For 8 films that contain platinum we calculated the density of states near the Fermi level and work function with vdW-DF-cx in SIESTA 5.4.2, and the table collects the results. These calculations use structures that were relaxed with a different method, PBE.

| crystal | crystal structure | film | DOS within 0.2 eV of the Fermi level (states/eV per atom) | work function (eV) |
|---|---|---|---|---|
| CoNiPt(010) | Imm2 | 3.6 Å | 1.652 | 4.84 |
| Co2PtSi6(001) | Immm | 11.5 Å | 0.458 | 4.80 |
| NiPt(11-20) | WC type | 5.4 Å | 1.951 | 5.05 |
| Fe3Pt(111) | Cu3Au type | 8.6 Å | 1.200 | 4.68 |
| PdPtSiGe(010) | Pmc2_1 | 12.3 Å | 0.451 | 4.67 |
| Sc2Pt3Si2(010) | Pbam | 13.1 Å | 0.385 | 3.48 |
| Ni3Pt2(001) | C2/m | 12.6 Å | 1.611 | 4.48 |
| PdPtSi2(010) | Pmc2_1 | 12.1 Å | 0.470 | 4.78 |

Roughly speaking, the crystals that have the higher density of states near the Fermi level are also the ones with the larger work function, though there are exceptions. One pair that breaks the pattern is Ni3Pt2(001) and Co2PtSi6(001). The density of states near the Fermi level of Ni3Pt2(001) is 1.611 states/eV per atom and that of Co2PtSi6(001) is 0.458 states/eV per atom, yet the work function of Ni3Pt2(001), 4.48 eV, is smaller than the 4.80 eV of Co2PtSi6(001). Of all the crystals here, NiPt(11-20) has the largest work function, at 5.05 eV, and Sc2Pt3Si2(010) has the smallest, at 3.48 eV.